Computed volume per atom, band gap, density and refractive index at 589 nm for a set of crystals that contain silver

For 10 crystals that contain silver, the volume per atom, band gap, density and refractive index at 589 nm were calculated with PBEsol, using VASP, and are listed below.

```
crystal       structure  volume per atom (Å³)  band gap (eV)  density (g/cm³)  refractive index at 589 nm
Ga8AgAu            C222                  18.2            0.0            7.881                        2.10
AlAgTe2            Amm2                  30.3            0.0            5.337                        3.42
ScAl2Ag3O6         C2/m                  11.8            1.7            6.104                        2.80
Ag2HgSnSe2S2       Amm2                  25.6            0.0            6.145                        2.78
CaAg2S2           P-3m1                  19.8            0.8            5.358                        2.98
Ga4In3AgS8         P4/m                  21.6            0.0            4.736                        2.97
AgAuBi8            C222                  29.0            0.0           11.302                        2.79
Ag3Au3Sn2        Pmn2_1                  18.4            0.0           12.963                        1.91
GaCd2AgO4         I-42m                  14.8            0.0            6.547                        2.10
AgNbO3             P4mm                  12.4            1.4            6.673                        3.01
```

AlAgTe2 shows the highest refractive index at 589 nm in the table, 3.42. The lowest refractive index at 589 nm, 1.91, belongs to Ag3Au3Sn2. In most cases, a higher refractive index at 589 nm goes with a lower density. Compared with ScAl2Ag3O6, AgNbO3 has a higher refractive index at 589 nm (3.01 against 2.80) but a density that is higher (6.673 g/cm³ against 6.104 g/cm³). This pair runs against the tendency.